## Calculated maximum atomic spin moment and maximum gap near the Fermi level of point defects in crystals that contain carbon

I run HSE06@PBE calculations in GPAW for 10 point defects in crystals that contain carbon, and the table shows the resulting maximum atomic spin moment and maximum gap near the Fermi level. These values use structures that I first relax with PBE.

```
crystal     crystal structure                             defect  max. spin moment of an atom (μB)  max. gap near the Fermi level (eV)
SiCO4                  C222_1                            6.25% N                             0.294                                4.63
SiSnC2                   P3m1                           16.7% Bi                             0.239                                0.92
C                     diamond   C interstitial, cell of 33 atoms                             0.284                                2.26
MgCO3                    R-3c  Li interstitial, cell of 41 atoms                             0.244                                3.39
Mg2Se3C2O3                 C2          P-doped, cell of 30 atoms                             0.221                                1.55
NaLiC2                   Imm2         Be-doped, cell of 32 atoms                             0.067                                3.16
GeC                  wurtzite   H interstitial, cell of 49 atoms                             0.162                                1.73
MgCdC2O6                  R-3         Al-doped, cell of 40 atoms                             0.144                                3.98
Si4SnC5                   R3m   C interstitial, cell of 31 atoms                             0.234                                1.13
Si5SnC6                  P3m1   C interstitial, cell of 37 atoms                             0.243                                1.15
```

The maximum atomic spin moment tells you little about the maximum gap near the Fermi level here. The two show no clear link in this table. The Li interstitial in MgCO3 has a maximum gap near the Fermi level of 3.39 eV and the C interstitial in Si5SnC6 one of 1.15 eV, although their maximum atomic spin moment is almost the same (0.244 μB and 0.243 μB).